For 9 crystals of space group P3m1 that contain carbon, product of resistivity and mean free path and density were computed at the r2SCAN level with the unnamed plane-wave code, as listed below. The column of mean atomic mass was taken from the formulas, not computed.

```
crystal,resistivity × mean free path (×10⁻¹⁶ Ω m²),mean atomic mass (u),density (g/cm³)
Nb2CN,9.584,53,6.4
NbWSiC,12.126,79,10.0
Ta2V2CN,12.810,82,11.1
TiRuCN,13.335,44,7.2
HfTiAsC,13.346,78,8.8
TiTaNb2C2,13.611,73,8.8
HfTiPC,13.897,67,8.0
HfTaNb2C2,14.319,95,10.9
AlWC2,15.842,59,7.7
```

Product of resistivity and mean free path and mean atomic mass look unrelated across these entries. 3 entries contain nitrogen. Their product of resistivity and mean free path averages 11.910 ×10⁻¹⁶ Ω m², compared with 13.857 ×10⁻¹⁶ Ω m² for the others.

These results say nothing about whether each crystal can be made. Some exist only on paper so far.